Outward shift of the neighbours, maximum shift of a host atom and defect formation energy in a set of point defects in crystals that contain silicon

We calculated the outward shift of the neighbours, maximum shift of a host atom and defect formation energy of 12 point defects in crystals that contain silicon with MACE-MPA-0, using MACE. The results are summarized in the table.

```
crystal,crystal structure,defect,mean outward shift of neighbours (Å),max. shift of a host atom (Å),defect formation energy (eV)
ZnSiO3,Cm,"Si vacancy (4-fold site), cell of 29 atoms",0.42,0.72,9.2
Si5SnC6,P3m1,"Si vacancy (site 1 of 5), cell of 47 atoms",0.12,0.16,6.2
Si5SnN8,R-3m,"N vacancy (next to 4 Si), cell of 27 atoms",0.10,0.13,4.7
SrAg2Si2,I4/mmm,"Si vacancy, cell of 24 atoms",0.08,0.11,1.2
Si,I4_1/amd,"Si vacancy, cell of 31 atoms",0.08,0.11,0.8
SiO2,I-42d,"Si vacancy, +1% biaxial strain in the (001) plane, cell of 23 atoms",0.03,0.27,7.2
Co3NiSi8,Pm-3m,"Ni-on-Co antisite, cell of 24 atoms",0.03,0.03,0.3
Si5Ge2,R3m,"Ge-on-Si antisite (site 2 of 10), cell of 42 atoms",0.03,0.04,0.1
Ni3Si,Cu3Au type,"Si-on-Ni antisite, cell of 32 atoms",0.00,0.14,-0.7
CoNiSi4,P4/mmm,"Co-on-Si antisite, cell of 24 atoms",-0.03,0.09,0.6
Si3Ge3N8,R3,"N vacancy (next to 2 Ge and 1 Si), cell of 27 atoms",-0.07,0.17,2.4
SiGeSn2O8,P2/m,"Si-on-Ge antisite, cell of 48 atoms",-0.09,0.10,-2.5
```

The maximum shift of a host atom is largest for the Si vacancy in ZnSiO3 and smallest for the Ni-on-Co antisite in Co3NiSi8, with values of 0.72 Å and 0.03 Å. In most cases, a crystal whose maximum shift of a host atom is larger also has a higher defect formation energy. The trend does not hold for the Si-on-Ni antisite in Ni3Si and the Co-on-Si antisite in CoNiSi4. Although the Si-on-Ni antisite in Ni3Si has a larger maximum shift of a host atom (0.14 Å versus 0.09 Å), its defect formation energy is lower, at −0.7 eV compared with 0.6 eV. The same kind of exception appears for the Si-on-Ge antisite in SiGeSn2O8 and the Ni-on-Co antisite in Co3NiSi8. Of the two, the Si-on-Ge antisite in SiGeSn2O8 has the larger maximum shift of a host atom, 0.10 Å against 0.03 Å, but its defect formation energy is lower: −2.5 eV against 0.3 eV for the Ni-on-Co antisite in Co3NiSi8. Of the crystals listed, 3 contain oxygen. Their mean maximum shift of a host atom is 0.36 Å, compared with 0.11 Å for the others.

The energies refer to neutral defects, formed by exchanging atoms with the pure elements.